# Table of volume per atom, formation energy and density: crystals of space group Imm2 that contain platinum

We ran PET-OMat-S calculations in UPET for 8 crystals of space group Imm2 that contain platinum, and the table shows the resulting volume per atom, formation energy and density.

<table>
<tr><th>crystal</th><th>volume per atom (Å³)</th><th>formation energy (eV/atom)</th><th>density (g/cm³)</th></tr>
<tr><td>Ni2PdPt2</td><td>13.80</td><td>−0.02</td><td>14.77</td></tr>
<tr><td>CoCuPt</td><td>12.97</td><td>−0.04</td><td>13.56</td></tr>
<tr><td>CoNi2Pt2</td><td>12.96</td><td>−0.04</td><td>14.52</td></tr>
<tr><td>FeCoNiPt</td><td>12.37</td><td>−0.09</td><td>12.37</td></tr>
<tr><td>NiPtMo</td><td>13.91</td><td>−0.26</td><td>13.91</td></tr>
<tr><td>TiNiPt</td><td>13.98</td><td>−0.69</td><td>11.94</td></tr>
<tr><td>GdZn2AgPt2</td><td>17.58</td><td>−0.69</td><td>12.38</td></tr>
<tr><td>Lu3CoPt2Bi3</td><td>23.62</td><td>−0.78</td><td>12.50</td></tr>
</table>

Of all entries, FeCoNiPt has the smallest volume per atom and Lu3CoPt2Bi3 the largest, at 12.37 Å³ and 23.62 Å³ respectively. Crystals with a higher formation energy tend to have a smaller volume per atom, though not in every case. An example that goes the other way: the formation energy of Ni2PdPt2 (−0.02 eV/atom) is higher than that of FeCoNiPt (−0.09 eV/atom), and still Ni2PdPt2 has a larger volume per atom, 13.80 Å³ compared with 12.37 Å³.